The table below collects the band gap, formation energy, density and mean nearest-neighbour distance of 7 crystals that contain aluminium, all of which were calculated with vdW-DF2 in VASP.

\begin{tabular}{lrrrrr}
\hline
crystal & structure & band gap (eV) & formation energy (eV/atom) & density (g/cm³) & mean nearest-neighbour distance (Å) \\
\hline
Al2O3 & C2/m & 4.45 & -3.4454 & 3.4 & 1.82 \\
Al2O3 & Cmc2\_1 & 3.97 & -3.4417 & 2.5 & 1.75 \\
Al2O3 & R-3c & 5.73 & -3.4076 & 3.8 & 1.89 \\
LiAlO2 & R3m & 1.96 & -2.9086 & 2.6 & 1.80 \\
ZrHf3Al2C2 & P3m1 & 0.00 & -0.7094 & 8.3 & 2.49 \\
ZrNb3Al2C2 & P3m1 & 0.00 & -0.5725 & 5.8 & 2.41 \\
ZrTa3Al2C2 & P3m1 & 0.00 & -0.5515 & 9.4 & 2.41 \\
\hline
\end{tabular}

The highest density in the table is found for ZrTa3Al2C2, namely 9.4 g/cm³, and the lowest for Al2O3 (Cmc2_1), namely 2.5 g/cm³. In most cases, a crystal whose density is higher than that of another also has the larger mean nearest-neighbour distance of the two, though some pairs depart from this pattern. The comparison between ZrTa3Al2C2 and ZrHf3Al2C2 does not fit this picture. The density of ZrTa3Al2C2 is 9.4 g/cm³, higher than the 8.3 g/cm³ of ZrHf3Al2C2, but the mean nearest-neighbour distance of ZrTa3Al2C2 is smaller, at 2.41 Å compared with 2.49 Å. The mean density is 3.1 g/cm³ among the 4 crystals that contain oxygen and 7.8 g/cm³ among those that do not.